The following 10 crystals that contain nickel are listed with their mean nearest-neighbour distance and maximum zone-centre phonon frequency without LO shift, as calculated with PET-OMat-S in the program UPET 0.3.1.

| crystal | structure | mean nearest-neighbour distance (Å) | max. phonon at Γ, no LO shift (cm⁻¹) |
|---|---|---|---|
| LuCoNiO4 | R3m | 1.98 | 648 |
| Sc2FeNiO6 | R3 | 2.01 | 587 |
| Al5Co2NiIr2 | P2/m | 2.51 | 403 |
| NiRu3 | Immm | 2.46 | 303 |
| Ni3Cu4 | C2/m | 2.49 | 276 |
| Ni3Pd2 | Immm | 2.50 | 237 |
| NiPt2Ge | Pmn2_1 | 2.51 | 223 |
| Co3NiSn4 | R3 | 2.61 | 217 |
| NiRu7 | Im-3m | 2.62 | 212 |
| In4Ni3Sn | P4mm | 2.79 | 166 |

Among these crystals, the mean nearest-neighbour distance is largest for In4Ni3Sn and smallest for LuCoNiO4, at 2.79 Å and 1.98 Å respectively. As a rule, a larger mean nearest-neighbour distance goes with a lower maximum zone-centre phonon frequency without LO shift, though the pattern is not strict. Al5Co2NiIr2 and Ni3Cu4 go against this tendency. The mean nearest-neighbour distance of Al5Co2NiIr2 is larger (2.51 Å against 2.49 Å), while its maximum zone-centre phonon frequency without LO shift is higher: 403 cm⁻¹ against 276 cm⁻¹.